For 10 hafnium-doped crystals, the maximum gap near the Fermi level, distance to the site's neighbours and change in volume per atom come from calculations with PBEsol in VASP. The table collects them.

| crystal | crystal structure | defect | max. gap near the Fermi level (eV) | mean distance to neighbours (Å) | change in volume (%) |
|---|---|---|---|---|---|
| SiO2 | P4_2/mnm | Hf-doped, cell of 24 atoms | 3.88 | 1.996 | 7.6 |
| Ba2Zr7O16 | R-3 | Hf-doped, cell of 25 atoms | 3.79 | 2.089 | -0.4 |
| KLaO2 | R-3m | Hf-doped, cell of 28 atoms | 3.71 | 2.134 | -3.8 |
| Si3N4 | I-43d | Hf-doped, cell of 28 atoms | 3.41 | 2.013 | 4.0 |
| Zr3TiO8 | I-42m | Hf-doped, cell of 48 atoms | 3.39 | 2.176 | -0.2 |
| YTaO4 | P2_1 | Hf-doped, cell of 24 atoms | 3.38 | 2.155 | -1.7 |
| NbPO5 | P4/nmm | Hf-doped, cell of 28 atoms | 2.98 | 2.021 | 1.1 |
| Ta2O5 | Cmmm | Hf-doped, cell of 28 atoms | 2.28 | 2.060 | 1.2 |
| ZrTi2Pb3O9 | Pm | Hf-doped, cell of 30 atoms | 2.21 | 2.042 | 1.6 |
| GeO2 | P4_2/mnm | Hf-doped, cell of 24 atoms | 1.69 | 2.029 | 4.3 |

As a tendency, the change in volume per atom is smaller in crystals whose distance to the site's neighbours is larger. Compare Hf-doped Zr3TiO8 with Hf-doped KLaO2. The distance to the site's neighbours is 2.176 Å for Hf-doped Zr3TiO8 and 2.134 Å for Hf-doped KLaO2. The change in volume per atom is -0.2 % for Hf-doped Zr3TiO8 and -3.8 % for Hf-doped KLaO2, so it is larger for the crystal with the larger distance to the site's neighbours. Of all crystals in the table, Hf-doped SiO2 has the largest change in volume per atom and Hf-doped KLaO2 the smallest.